# Calculated Poisson's ratio, elastic constant C12 and maximum zone-centre phonon frequency without LO shift for crystals that contain titanium

For 10 crystals that contain titanium I computed the Poisson's ratio, elastic constant C12 and maximum zone-centre phonon frequency without LO shift with EAM in LAMMPS 22 Jul 2025, and the results are collected in the table below.

\begin{tabular}{lrrrr}
\hline
crystal & structure & Poisson's ratio & C12 (GPa) & max. phonon at Γ, no LO shift (cm⁻¹) \\
\hline
Ti2TaW3 & P3m1 & 0.30 & 123.50 & 311.4 \\
Ti4W5 & P-3m1 & 0.30 & 156.08 & 297.7 \\
TiTaMo2 & P4mm & 0.31 & 155.41 & 257.5 \\
TiNi & CsCl type & 0.35 & 121.50 & 266.7 \\
Ti2CuAg & P3m1 & 0.35 & 93.14 & 270.9 \\
Ti2AlCu & P4/mmm & 0.36 & 55.15 & 285.3 \\
TiCuAg2 & P3m1 & 0.36 & 96.45 & 249.3 \\
TiAg3 & Cu3Au type & 0.37 & 99.42 & 222.5 \\
TiAlPt4 & F-43m & 0.39 & 142.69 & 211.4 \\
TiTaCo & P3m1 & 0.40 & 111.70 & 260.2 \\
\hline
\end{tabular}

On the whole, a higher Poisson's ratio goes along with a lower maximum zone-centre phonon frequency without LO shift in this set. This does not hold for Ti2AlCu and TiTaMo2: the Poisson's ratio of Ti2AlCu is higher (0.36 compared with 0.31), but its maximum zone-centre phonon frequency without LO shift is higher, 285.3 cm⁻¹ against 257.5 cm⁻¹.